Minimum optical phonon frequency, maximum zone-centre phonon frequency without LO shift, formation energy and volume per atom across crystals of four elements

Here are 10 crystals of four elements, each with its minimum optical phonon frequency, maximum zone-centre phonon frequency without LO shift, formation energy and volume per atom. The numbers come from calculations with MACE-MPA-0, run in MACE 0.3.16.

| crystal | min. optical phonon at Γ (cm⁻¹) | max. phonon at Γ, no LO shift (cm⁻¹) | formation energy (eV/atom) | volume per atom (Å³) |
|---|---|---|---|---|
| TaWSiC (C2/m) | 49.70 | 470.91 | −0.1857 | 12.9 |
| CrW3Mo2N6 (C2/m) | 112.27 | 620.89 | −0.3137 | 9.8 |
| MgZnAsBr (R3m) | −57.70 | 340.06 | −0.5490 | 28.6 |
| ZrTi3Si3Ge (Pm) | 122.13 | 389.60 | −0.7439 | 15.9 |
| SrLaAlO4 (I4mm) | 110.31 | 617.48 | −3.3131 | 12.9 |
| CaMgTi2O6 (I-42m) | −204.33 | 834.69 | −3.0729 | 11.0 |
| Li2ZnSeO (P4/mmm) | −89.69 | 496.77 | −1.3475 | 13.2 |
| Ca2CuSbO4 (P4/mmm) | −150.07 | 410.89 | −1.8320 | 14.2 |
| Al3SbAsP3 (Pmm2) | 44.71 | 398.85 | −0.3190 | 23.1 |
| BaCaIrO4 (I4mm) | −36.19 | 610.41 | −2.0032 | 14.5 |

The volume per atom spans a range from 9.8 Å³ for CrW3Mo2N6 to 28.6 Å³ for MgZnAsBr. In most cases, the crystals with the larger volume per atom show the lower maximum zone-centre phonon frequency without LO shift. BaCaIrO4 and TaWSiC go against this tendency. BaCaIrO4 has the larger volume per atom, 14.5 Å³ against 12.9 Å³. Yet its maximum zone-centre phonon frequency without LO shift is higher, 610.41 cm⁻¹ against 470.91 cm⁻¹. Any negative value in the phonon table is an imaginary frequency in disguise. A structure with such a frequency is not stable in the form shown. Not all of these crystals are known to be makeable. Calculations of this kind cannot settle that, and some exist only on paper.